### Refractive index, elastic constant C11 and transverse speed of sound, crystals of space group P6_3/mmc

Calculated refractive index, elastic constant C11 and transverse speed of sound for 9 crystals of space group P6_3/mmc. Method PBEsol, program VASP.

\begin{tabular}{lrrr}
\hline
crystal & long-wavelength refractive index & C11 (GPa) & transverse speed of sound (km/s) \\
\hline
C & 2.4 & 1216.7 & 12.3 \\
LiTaO2 & 2.8 & 478.8 & 3.5 \\
AlInO3 & 2.0 & 298.4 & 4.0 \\
LiAlC & 3.1 & 276.6 & 4.9 \\
CuScO2 & 2.5 & 218.0 & 3.2 \\
GaBiO3 & 2.4 & 184.4 & 2.4 \\
LiO & 1.8 & 174.0 & 4.7 \\
Li3Sb & 2.9 & 77.0 & 2.9 \\
Cs3AgO & 2.3 & 15.1 & 0.9 \\
\hline
\end{tabular}

LiAlC has the highest refractive index in the table, 3.1. LiO has the lowest, 1.8. The table gives no clear link between refractive index and elastic constant C11. Crystals that contain oxygen: 6, mean refractive index 2.3. All others: mean 2.8.